For 8 crystals of three elements, the Poisson's ratio and refractive index were calculated with PBE in VASP 6.6.1 and are given in the table.

```
crystal          structure  Poisson's ratio  long-wavelength refractive index
CsSrI3    cubic perovskite           0.2992                             1.758
Cs4I3Br              Im-3m           0.2672                             1.767
YAlO3                 P3m1           0.2624                             1.975
Tl3Br2Cl             P-6m2           0.3522                             2.099
LiCuO                 Cmme           0.4265                             2.280
YGaN2                P-4m2           0.3712                             2.671
Ba3PbSe4             Pm-3m           0.2657                             2.747
AlInP2               P-4m2           0.2712                             3.072
```

No clear relation between the Poisson's ratio and the refractive index is seen in this table. Despite almost equal values of Poisson's ratio, 0.2624 for YAlO3 and 0.2657 for Ba3PbSe4, the refractive index is 1.975 for the one and 2.747 for the other.